### Formation energy and basal-plane lattice thermal conductivity at 300 K of crystals that contain arsenic

The table lists formation energy and basal-plane lattice thermal conductivity at 300 K for 10 crystals that contain arsenic. All values were calculated with PET-MAD-S 1.6+D3(BJ) in UPET.

```
crystal    structure  formation energy (eV/atom)  basal-plane lattice thermal conductivity at 300 K (W/(m K))
AsTeI           P3m1                       -0.26                                                            6
In2SbAs        P-4m2                       -0.26                                                           13
In6As5P         P3m1                       -0.36                                                           21
Ga3In2As5      I-4m2                       -0.39                                                           20
InAsS4           I-4                       -0.40                                                            3
Ga6As5P         P3m1                       -0.44                                                           33
AlGa4As5         R3m                       -0.47                                                           36
Al6As5P         P3m1                       -0.60                                                           71
AlAsS4           I-4                       -0.61                                                            6
Li2Zn2AsP      P-4m2                       -0.67                                                            8
```

Between the basal-plane lattice thermal conductivity at 300 K and the formation energy, this table shows no clear connection. In the series Al6As5P 71 W/(m K), Ga6As5P 33 W/(m K), In6As5P 21 W/(m K), one element moves down a group. The basal-plane lattice thermal conductivity at 300 K falls at each step. Averaged over the 3 crystals that contain aluminium, the basal-plane lattice thermal conductivity at 300 K is 38 W/(m K). The remaining crystals give 15 W/(m K).